## Results for point defects in crystals that contain scandium: density of states near the Fermi level and defect formation energy

Listed below are 11 point defects in crystals that contain scandium together with their density of states near the Fermi level and defect formation energy. Each value comes from a calculation with PBEsol in VASP.

| crystal | crystal structure | defect | DOS within 0.4 eV of the Fermi level (states/eV per atom) | defect formation energy (eV) |
|---|---|---|---|---|
| ScHf2C3 | P-3m1 | Hf vacancy, cell of 23 atoms | 0.5 | 10.127 |
| Sc3SnC | Pm-3m | Sc interstitial, cell of 36 atoms | 0.6 | 4.556 |
| ScV4N5 | P4/mmm | N vacancy (4-fold site), cell of 29 atoms | 0.6 | 3.309 |
| Y2Sc3N5 | R-3m | N interstitial, cell of 41 atoms | 0.1 | 2.607 |
| ScTaGe2Te2 | P4mm | Te vacancy (5-fold site), cell of 23 atoms | 0.4 | 2.287 |
| LuMg6Sc | P-6m2 | Mg vacancy (site 2 of 2), cell of 23 atoms | 0.8 | 1.467 |
| CsScBr2Cl | Cmmm | Cs vacancy, +2.25% biaxial strain in the (110) plane, cell of 29 atoms | 0.5 | 1.229 |
| Sc2CO | R-3m | C vacancy, cell of 27 atoms | 0.2 | 0.813 |
| Sc2Al3Pd3 | P-4m2 | Al-on-Pd antisite (next to 6 Al, 2 Pd and 4 Sc), cell of 32 atoms | 0.7 | 0.260 |
| ScNi2 | cubic Laves | N interstitial, cell of 25 atoms | 0.7 | −0.142 |
| ScTaC2 | P6_3/mmc | Ta-on-Sc antisite, cell of 32 atoms | 0.3 | −0.511 |

The highest defect formation energy in the table belongs to the Hf vacancy in ScHf2C3 (10.127 eV), and the lowest belongs to the Ta-on-Sc antisite in ScTaC2 (−0.511 eV). The density of states near the Fermi level does not follow the defect formation energy in any clear way across this set.